Each row is one of 17 films with (10-10) faces, and the columns give the mean nearest-neighbour distance and surface energy. The numbers are calculated, using PET-OMAD-S+D3(BJ) as implemented in UPET.

\begin{tabular}{lrrrr}
\hline
crystal & crystal structure & film & mean nearest-neighbour distance (Å) & surface energy (J/m²) \\
\hline
Al6SbAs3P2(10-10) & P31m & 6.0 Å & 2.381 & 1.08 \\
InP(10-10) & wurtzite & 10.8 Å & 2.493 & 0.87 \\
InAs(10-10) & wurtzite & 11.2 Å & 2.591 & 0.71 \\
SrNiO3(10-10) & P6\_3mc & 9.3 Å & 1.993 & 0.99 \\
Mg2ZnO3(10-10) & P-3m1 & 7.8 Å & 1.959 & 3.23 \\
GaAs(10-10) & wurtzite & 13.7 Å & 2.409 & 0.86 \\
ZnS(10-10) & wurtzite & 9.8 Å & 2.253 & 0.74 \\
ZnO(10-10) & wurtzite & 5.6 Å & 1.871 & 1.24 \\
AlN(10-10) & wurtzite & 8.1 Å & 1.820 & 2.72 \\
AlGa5N6(10-10) & P31m & 4.8 Å & 1.858 & 2.31 \\
CdS(10-10) & wurtzite & 14.3 Å & 2.466 & 0.61 \\
AlInO3(10-10) & P6\_3/mmc & 5.6 Å & 1.891 & 1.31 \\
ScGaN2(10-10) & R-3m & 5.4 Å & 1.920 & 2.31 \\
InCuO2(10-10) & R-3m & 3.8 Å & 1.905 & 1.43 \\
AlP(10-10) & wurtzite & 10.0 Å & 2.310 & 1.17 \\
GaAlN2(10-10) & R-3m & 4.3 Å & 1.840 & 3.52 \\
GaN(10-10) & wurtzite & 11.0 Å & 1.887 & 2.15 \\
\hline
\end{tabular}

The mean nearest-neighbour distance and the surface energy mostly pull in opposite directions here. Where the mean nearest-neighbour distance is larger, the surface energy is usually lower. Not every pair fits. For Mg2ZnO3(10-10) the mean nearest-neighbour distance is 1.959 Å and for ZnO(10-10) it is 1.871 Å, so Mg2ZnO3(10-10) is ahead there. Its surface energy, however, is higher: 3.23 J/m² for Mg2ZnO3(10-10), 1.24 J/m² for ZnO(10-10). If you scan the surface energy column, the top value belongs to GaAlN2(10-10) with 3.52 J/m² and the bottom value to CdS(10-10) with 0.61 J/m².